# The bulk modulus, maximum zone-centre phonon frequency without LO shift and transverse speed of sound of crystals of space group C2/m

Calculations with SevenNet-0 in SevenNet 0.13.0 supplied the bulk modulus, maximum zone-centre phonon frequency without LO shift and transverse speed of sound of the 8 crystals of space group C2/m shown in the table.

| crystal | bulk modulus (GPa) | max. phonon at Γ, no LO shift (cm⁻¹) | transverse speed of sound (km/s) |
|---|---|---|---|
| Hf2SiGeO8 | 227 | 804 | 3.9 |
| ScAl3Ga2N6 | 227 | 769 | 5.3 |
| HfRuPb2O6 | 167 | 699 | 2.5 |
| Ba2LaVO6 | 120 | 710 | 2.1 |
| Pb2OF5 | 36 | 597 | 1.6 |
| Ca2LaRuO6 | 119 | 665 | 2.6 |
| Sr2ZrRuO6 | 154 | 743 | 3.0 |
| Sr2ZrHfO6 | 156 | 774 | 3.6 |

A higher maximum zone-centre phonon frequency without LO shift tends to go with a higher transverse speed of sound, although not in every case. Ba2LaVO6 has a higher maximum zone-centre phonon frequency without LO shift than Ca2LaRuO6 (710 cm⁻¹ against 665 cm⁻¹), yet its transverse speed of sound is lower, at 2.1 km/s against 2.6 km/s. A mean maximum zone-centre phonon frequency without LO shift of 759 cm⁻¹ applies to the 3 crystals that contain hafnium, while the rest average 697 cm⁻¹.